### Table of calculated density of states near the Fermi level, lattice parameter a and density: crystals of space group Fmm2 that contain molybdenum

The table reports density of states near the Fermi level, lattice parameter a and density for 8 crystals of space group Fmm2 that contain molybdenum. These values were not measured but calculated, with PBEsol in GPAW. The synthesizability of these crystals is not addressed by calculations of this kind, and some are known only on paper.

<table>
<tr><th>crystal</th><th>DOS within 0.2 eV of the Fermi level (states/eV per atom)</th><th>a (Å)</th><th>density (g/cm³)</th></tr>
<tr><td>Nb3Co2Mo</td><td>0.9</td><td>4.882</td><td>9.3</td></tr>
<tr><td>Ta3Co2Mo</td><td>0.9</td><td>4.873</td><td>14.2</td></tr>
<tr><td>W2MoSi4Ge2</td><td>0.1</td><td>4.581</td><td>9.6</td></tr>
<tr><td>Mo3Si4Ge2</td><td>0.1</td><td>4.568</td><td>7.3</td></tr>
<tr><td>TaWMoSi6</td><td>0.3</td><td>4.559</td><td>8.5</td></tr>
<tr><td>NbWMoSi6</td><td>0.3</td><td>4.554</td><td>7.3</td></tr>
<tr><td>TiWMoSi6</td><td>0.3</td><td>4.543</td><td>6.8</td></tr>
<tr><td>VWMoSi6</td><td>0.3</td><td>4.496</td><td>7.0</td></tr>
</table>

The lattice parameter a is largest for Nb3Co2Mo (4.882 Å) and smallest for VWMoSi6 (4.496 Å). Crystals with a higher density tend to have a larger lattice parameter a as well. One deviation is seen for Ta3Co2Mo compared with Nb3Co2Mo: the density is higher for Ta3Co2Mo (14.2 g/cm³) than for Nb3Co2Mo (9.3 g/cm³), whereas the lattice parameter a of Ta3Co2Mo (4.873 Å) is smaller than that of Nb3Co2Mo (4.882 Å). A steady rise in the lattice parameter a is observed when a single element is replaced by its heavier group homologues (VWMoSi6 4.496 Å, NbWMoSi6 4.554 Å, TaWMoSi6 4.559 Å).